Computed band gaps of crystals of four elements

Collected below are the band gaps of 10 crystals of four elements, obtained from PBE0 calculations carried out with VASP. Before these calculations, all structures were relaxed with PBEsol. The mean atomic mass is not a calculated result. It follows directly from the chemical formula.

| crystal | structure | band gap (eV) | mean atomic mass (u) |
|---|---|---|---|
| Al2In3P4N | R3m | 0.830 | 53.6 |
| Ca2TaBiO6 | P2_1/c | 1.605 | 56.6 |
| Al6SbAsP4 | Cm | 2.515 | 40.2 |
| Li2TiZnH8 | P-1 | 3.133 | 11.3 |
| ZrHfPb2O6 | Amm2 | 3.940 | 78.0 |
| Ba2TiSnO6 | P4mm | 4.829 | 53.7 |
| Mg2TiSiO6 | R3 | 5.797 | 22.1 |
| AlGaB2N4 | Cm | 6.104 | 21.8 |
| Sr2HfSnO6 | P4/mcc | 6.107 | 56.8 |
| Li2HClO | Pnma | 7.714 | 13.3 |

No crystal in the table exceeds Li2HClO in band gap (7.714 eV), and none falls below Al2In3P4N (0.830 eV). No clear relation between band gap and mean atomic mass emerges from this table. The crystals AlGaB2N4 and Sr2HfSnO6 have nearly the same band gap (6.104 eV and 6.107 eV), yet they differ clearly in mean atomic mass, with 21.8 u and 56.8 u.